**Computed isotopically pure lattice thermal conductivity at 300 K, heat capacity at 300 K and c-axis thermal expansion coefficient at 300 K for crystals that contain oxygen**

For 13 crystals that contain oxygen, we calculated the isotopically pure lattice thermal conductivity at 300 K, heat capacity at 300 K and c-axis thermal expansion coefficient at 300 K with PET-OMAD-S, using UPET 0.3.1, and the results are collected in the table below.

```
crystal,structure,"lattice thermal conductivity at 300 K, single isotopes (W/(m K))",isobaric heat capacity at 300 K (J/(K·mol of atoms)),c-axis thermal expansion coefficient at 300 K (×10⁻⁶/K)
BeO,P4_2/mnm,183.03,13.3,12.6
LaScO3,P-6m2,10.72,21.3,8.7
CaMgO2,R-3m,15.61,20.5,8.4
BPO4,I-4,46.28,13.4,-0.6
SiO2,rutile,82.45,14.3,1.1
BaTiO3,R3m,6.86,20.5,4.9
Y2O3,P-3m1,4.82,20.7,19.5
ZnCdO2,P3m1,4.41,20.9,1.4
BeO,wurtzite,353.59,13.3,3.4
YCuO2,P6_3/mmc,19.05,20.3,11.6
MgZnO2,R-3m,10.18,20.6,12.4
Na2HgO2,I4/mmm,4.52,22.5,20.8
LiAlO2,R-3m,20.39,17.6,12.5
```

The values of the isotopically pure lattice thermal conductivity at 300 K span from 4.41 W/(m K), found for ZnCdO2, to 353.59 W/(m K), found for BeO (wurtzite). In general, the heat capacity at 300 K is lower where the isotopically pure lattice thermal conductivity at 300 K is higher, although the trend is not strict. The trend does not hold for LaScO3 and BaTiO3. Although the isotopically pure lattice thermal conductivity at 300 K of LaScO3, 10.72 W/(m K), is higher than that of BaTiO3, 6.86 W/(m K), its heat capacity at 300 K is higher, at 21.3 J/(K·mol of atoms) against 20.5 J/(K·mol of atoms).